Computed maximum shift of a host atom and outward shift of the neighbours of selected point defects in crystals that contain osmium

The table lists the maximum shift of a host atom and outward shift of the neighbours of 14 point defects in crystals that contain osmium, calculated with PBEsol in VASP.

| crystal | crystal structure | defect | max. shift of a host atom (Å) | mean outward shift of neighbours (Å) |
|---|---|---|---|---|
| Al4RuOs | C2/m | Ru-on-Os antisite, cell of 36 atoms | 0.01 | 0.00 |
| Os | hcp | Os vacancy, cell of 35 atoms | 0.02 | 0.00 |
| K2OsBr6 | Fm-3m | K vacancy, cell of 35 atoms | 0.03 | 0.02 |
| OsMo3 | Pm-3n | Os-on-Mo antisite, cell of 32 atoms | 0.03 | −0.01 |
| OsSe2 | Pa-3 | Os vacancy, cell of 23 atoms | 0.04 | 0.02 |
| TiOs | CsCl type | Ti vacancy, cell of 31 atoms | 0.07 | 0.01 |
| OsSi | P2_13 | Si vacancy, cell of 31 atoms | 0.12 | −0.02 |
| OsB2 | Pmmn | Os vacancy, cell of 23 atoms | 0.13 | −0.08 |
| LaOs4As12 | Im-3 | As-on-Os antisite, cell of 34 atoms | 0.15 | 0.15 |
| OsP2 | Pnnm | Os-on-P antisite, cell of 24 atoms | 0.17 | 0.07 |
| CsOs2O6 | Fd-3m | Os vacancy, cell of 35 atoms | 0.26 | 0.12 |
| TiOsP | P-62m | P vacancy (next to 6 Os and 3 Ti), cell of 26 atoms | 0.27 | −0.14 |
| OsO2 | rutile | Os vacancy, cell of 23 atoms | 0.29 | 0.22 |
| Cd3Os4Si3 | C2/m | Si vacancy (next to 2 Cd, 5 Os and 5 Si), cell of 29 atoms | 0.34 | −0.07 |

The Os vacancy in OsO2 has the largest outward shift of the neighbours in the table (0.22 Å), and the P vacancy in TiOsP has the smallest outward shift of the neighbours (−0.14 Å). No correlation between maximum shift of a host atom and outward shift of the neighbours can be identified from these values.